Birefringence and bulk modulus for a set of crystals of two elements

The following table collects the calculated birefringence and bulk modulus of 7 crystals of two elements. The calculations were carried out in the unnamed plane-wave code at the r2SCAN level.

```
crystal	birefringence, extraordinary less ordinary index	bulk modulus (GPa)
AlN (zinc blende)	0.0000	210.31
BaO (NiAs type)	0.0461	74.52
ZnS (R3m)	0.0099	78.38
MgO (rock salt)	0.0000	166.83
SiO2 (P3_121)	0.0091	37.83
MgTe (zinc blende)	0.0000	37.47
MgO (wurtzite)	0.0252	120.75
```

The bulk modulus ranges from 37.47 GPa for MgTe to 210.31 GPa for AlN. No systematic dependence of the birefringence on the bulk modulus can be discerned among the crystals listed.